We calculate the mean nearest-neighbour distance, net spin moment per atom and density of 9 crystals that contain iron with PBE in VASP, and the table below gives the results. The column of mean atomic masses needs no calculation, since the formula fixes it. Because PBE usually gives slightly larger volumes than measured, its densities are slightly too low.

| crystal | mean nearest-neighbour distance (Å) | net moment per atom (μB) | density (g/cm³) | mean atomic mass (u) |
|---|---|---|---|---|
| CaZrFe2O6 (R32) | 2.0043 | 0.000 | 5.0 | 33.90 |
| NbFeB (Fmmm) | 2.3078 | 0.000 | 7.7 | 53.19 |
| NbFe2 (P6_3/mmc) | 2.5245 | 0.729 | 8.7 | 68.20 |
| MnFe2CoB2 (Cm) | 2.1295 | 0.893 | 7.7 | 41.20 |
| FeNi6 (C2/m) | 2.4873 | 0.914 | 8.8 | 58.29 |
| FeRu2Si (Heusler) | 2.5562 | 0.967 | 9.2 | 71.52 |
| Fe2CoRhN (P4/mmm) | 2.0494 | 1.399 | 8.5 | 57.51 |
| Fe5Cu3 (I4/mmm) | 2.5418 | 1.601 | 8.2 | 58.73 |
| MnFe3Pd4 (I4/mmm) | 2.6951 | 1.747 | 9.5 | 81.02 |

The mean nearest-neighbour distance is largest for MnFe3Pd4, at 2.6951 Å, and smallest for CaZrFe2O6, at 2.0043 Å. Crystals with a higher mean atomic mass mostly have a larger mean nearest-neighbour distance as well. NbFe2 and Fe5Cu3 go against this tendency. The mean atomic mass of NbFe2 is higher (68.20 u against 58.73 u), yet its mean nearest-neighbour distance is smaller (2.5245 Å against 2.5418 Å).